VASP 6.6.1 was used with optB86b-vdW to calculate the volume per atom and density of 9 crystals that contain hafnium. The table gives the results. The column of mean atomic mass is not output of the calculations. It is taken from the formula.

| crystal | structure | mean atomic mass (u) | volume per atom (Å³) | density (g/cm³) |
|---|---|---|---|---|
| HfW2 | cubic Laves | 182.1 | 18.02 | 16.8 |
| HfSe2 | CdI2 type | 112.1 | 24.85 | 7.5 |
| Hf4CN3 | Pm-3m | 96.0 | 11.73 | 13.6 |
| HfW2Si6 | C222 | 79.4 | 14.33 | 9.2 |
| HfSnO4 | I4_1/a | 60.2 | 11.34 | 8.8 |
| HfMo2Si6 | C222 | 59.9 | 14.33 | 6.9 |
| Hf2Ti3C2N3 | I4/mmm | 56.7 | 10.74 | 8.8 |
| HfSn3O8 | I-42m | 55.2 | 11.43 | 8.0 |
| Hf2SiGeO8 | Cmm2 | 48.8 | 10.62 | 7.6 |

Where the mean atomic mass is higher, the volume per atom is mostly larger too. Check Hf4CN3 and HfMo2Si6 for yourself. Hf4CN3 has the higher mean atomic mass (96.0 u, against 59.9 u for HfMo2Si6), yet its volume per atom (11.73 Å³) is smaller than that of HfMo2Si6 (14.33 Å³). For HfSe2, the volume per atom is 24.85 Å³. No other crystal here reaches that. At the other end stands Hf2SiGeO8, with 10.62 Å³. The crystals that contain oxygen number 3. They have a mean volume per atom of 11.13 Å³. For the rest it is 15.67 Å³.